A survey of transverse speed of sound, isotopically pure lattice thermal conductivity at 300 K and longitudinal speed of sound in crystals that contain gallium

What follows is a table of 9 crystals that contain gallium, each given with its transverse speed of sound, isotopically pure lattice thermal conductivity at 300 K and longitudinal speed of sound. None of these figures was measured: they come from calculations with PET-MAD-S 1.6, carried out in UPET.

| crystal | transverse speed of sound (km/s) | lattice thermal conductivity at 300 K, single isotopes (W/(m K)) | longitudinal speed of sound (km/s) |
|---|---|---|---|
| ScGa5N6 (P3m1) | 3.8 | 95.3 | 7.172 |
| Al2Ga2SbAs3 (Amm2) | 2.8 | 28.3 | 4.926 |
| GaIn5SbP5 (Pmm2) | 2.5 | 13.7 | 4.555 |
| GaIn3Sb4 (Pmm2) | 2.0 | 11.1 | 3.629 |
| Al3Ga2As3P2 (R3m) | 3.3 | 36.2 | 5.775 |
| GaB2SbAs2 (P3m1) | 3.5 | 55.0 | 5.816 |
| Al4GaSb5 (I-4) | 2.4 | 32.7 | 4.394 |
| Al2GaSbAs2 (P3m1) | 2.8 | 26.9 | 4.933 |
| GaAgSe2 (I-42d) | 1.8 | 1.0 | 3.686 |

Broadly speaking, transverse speed of sound and isotopically pure lattice thermal conductivity at 300 K increase together in this table. The tendency does not hold everywhere. For Al2GaSbAs2, the transverse speed of sound is 2.8 km/s, above the 2.4 km/s of Al4GaSb5, but the isotopically pure lattice thermal conductivity at 300 K of Al2GaSbAs2, 26.9 W/(m K), is lower than that of Al4GaSb5, 32.7 W/(m K). The isotopically pure lattice thermal conductivity at 300 K ranges from 1.0 W/(m K) for GaAgSe2 to 95.3 W/(m K) for ScGa5N6.